Calculated elastic constant C11, elastic constant C44, transverse speed of sound and density of crystals with the cubic perovskite structure

Calculations with PBE+D3(BJ) in CP2K 2026.2 provided the elastic constant C11, elastic constant C44, transverse speed of sound and density of 6 crystals with the cubic perovskite structure, which are listed in the table below.

\begin{tabular}{lrrrr}
\hline
crystal & C11 (GPa) & C44 (GPa) & transverse speed of sound (km/s) & density (g/cm³) \\
\hline
CsPbBr3 & 50.1 & 4.7 & 1.4 & 4.6 \\
KBiO3 & 224.7 & 48.3 & 3.3 & 6.2 \\
CsPbI3 & 42.5 & 4.2 & 1.3 & 4.7 \\
SrSnO3 & 267.1 & 84.9 & 3.9 & 6.1 \\
CsPbF3 & 86.1 & 11.2 & 1.8 & 5.6 \\
CsPbCl3 & 56.9 & 5.4 & 1.6 & 4.1 \\
\hline
\end{tabular}

In general, a higher elastic constant C11 goes with a higher density, although the trend is not strict. The comparison of CsPbCl3 with CsPbI3 departs from the trend: the elastic constant C11 is 56.9 GPa for CsPbCl3 and 42.5 GPa for CsPbI3, but the density is 4.1 g/cm³ and 4.7 g/cm³, so CsPbCl3 has the lower value. Among these crystals, KBiO3 has the highest density, at 6.2 g/cm³, and CsPbCl3 the lowest, at 4.1 g/cm³. The series CsPbF3 5.6 g/cm³, CsPbCl3 4.1 g/cm³, CsPbBr3 4.6 g/cm³, CsPbI3 4.7 g/cm³ differs in only one element, taken from successive rows of the same group. The density shows no steady trend along it.